Table of change in volume per atom, substitution energy and distance to the site's neighbours for tin-doped crystals

Below are the change in volume per atom, substitution energy and distance to the site's neighbours of 9 tin-doped crystals. All values come from SevenNet-0 calculations run in SevenNet.

| crystal | crystal structure | defect | change in volume (%) | substitution energy (eV) | mean distance to neighbours (Å) |
|---|---|---|---|---|---|
| AlGaCu2O4 | P-3m1 | Sn-doped, cell of 32 atoms | 2.838 | 1.83 | 2.0769 |
| Ti2GaCuO6 | R3 | Sn-doped, cell of 40 atoms | 2.308 | 1.34 | 2.1044 |
| AlBO3 | R-3c | Sn-doped, cell of 40 atoms | 3.877 | 5.12 | 2.1178 |
| HfTi2CN2 | Imm2 | Sn-doped, cell of 30 atoms | 2.006 | 5.31 | 2.3026 |
| TiAlO3 | R-3 | Sn-doped, cell of 40 atoms | 2.494 | 4.59 | 2.3369 |
| AlNi4As3 | P-6m2 | Sn-doped, cell of 32 atoms | 1.661 | 0.49 | 2.5476 |
| Si7Ge | P-43m | Sn-doped, cell of 32 atoms | 1.110 | 0.44 | 2.5506 |
| MoSiGe | I4mm | Sn-doped, cell of 27 atoms | 1.501 | 1.02 | 2.7465 |
| Al10WMo | P312 | Sn-doped, cell of 36 atoms | 1.209 | 1.02 | 2.8736 |

The change in volume per atom and the substitution energy mostly move together here. A crystal with a larger change in volume per atom usually also has a higher substitution energy. One exception is Sn-doped AlGaCu2O4 compared with Sn-doped HfTi2CN2: Sn-doped AlGaCu2O4 has the larger change in volume per atom of the two (2.838 % against 2.006 %), yet its substitution energy is lower (1.83 eV against 5.31 eV). For the substitution energy, the range runs from 0.44 eV for Sn-doped Si7Ge up to 5.31 eV for Sn-doped HfTi2CN2. These are neutral defects, and the energies refer to exchange of atoms with the pure elements.